### A comparison of formation energy, mean nearest-neighbour distance and density among crystals that contain manganese

This screening covered 17 crystals that contain manganese. Their formation energy, mean nearest-neighbour distance and density were computed with MACE-MPA-0 in MACE 0.3.16 and are collected in the table. Mean atomic masses were not computed in this study but derived from the formulas.

```
crystal               formation energy (eV/atom)  mean nearest-neighbour distance (Å)  mean atomic mass (u)  density (g/cm³)
MgMn4S6 (R-3)                             -0.709                               2.4785                  39.7             3.70
MnP4 (P-1)                                -0.374                               2.2086                  35.8             4.15
VMnPN (Cc)                                -0.520                               2.0009                  37.7             5.52
Mn2GaB (Pmn2_1)                           -0.088                               2.1260                  47.6             7.00
Mn2ZnFeC (P4/mmm)                         -0.035                               2.0741                  48.6             7.02
MnAl2Mo3 (P4mm)                           -0.170                               2.6145                  66.1             7.52
ZrMn2 (cubic Laves)                       -0.239                               2.6416                  67.0             7.58
Mn3Fe3SbP2 (P-6)                          -0.315                               2.3399                  57.3             7.64
V2Mn3Ga2Co (R3m)                          -0.282                               2.4946                  58.1             7.87
MnFe2Ni (P2/m)                             0.046                               2.5191                  56.3             8.18
MnFeNiPd (Pmmm)                           -0.042                               2.6292                  69.0             8.70
Mn2FeSb (F-43m)                            0.076                               2.6028                  71.9             8.79
MnFe7 (P-6m2)                              0.082                               2.4112                  55.7             9.10
MnPtTe2 (P-3m1)                           -0.194                               2.8400                 126.3             9.17
NbMnNiIr (Pmm2)                           -0.257                               2.6359                  99.7            11.58
MnFe2CoNi2Pt2 (C2/m)                      -0.122                               2.6227                  91.6            11.74
Mn3Ir (P6_3/mmc)                          -0.210                               2.4870                  89.3            12.57
```

Sorting the table by density shows the mean atomic mass mostly increasing along with it. Compare MnFe7 and ZrMn2. The density of MnFe7 (9.10 g/cm³) is higher than that of ZrMn2 (7.58 g/cm³), but the mean atomic mass of MnFe7 (55.7 u) is lower than that of ZrMn2 (67.0 u). The lower density of ZrMn2 despite its heavier atoms comes from the room they occupy. Each atom takes up 14.7 Å³, compared with 10.2 Å³ in MnFe7. Compare MnFe7 (density 9.10 g/cm³, mean atomic mass 55.7 u) with MnPtTe2 (density 9.17 g/cm³, mean atomic mass 126.3 u). The density nearly agrees, while the mean atomic mass does not. Mn3Ir has the highest density in the set, at 12.57 g/cm³, while the lowest density belongs to MgMn4S6, at 3.70 g/cm³. For the other crystals the mean density is 8.61 g/cm³, whereas the 3 crystals that contain phosphorus average 5.77 g/cm³.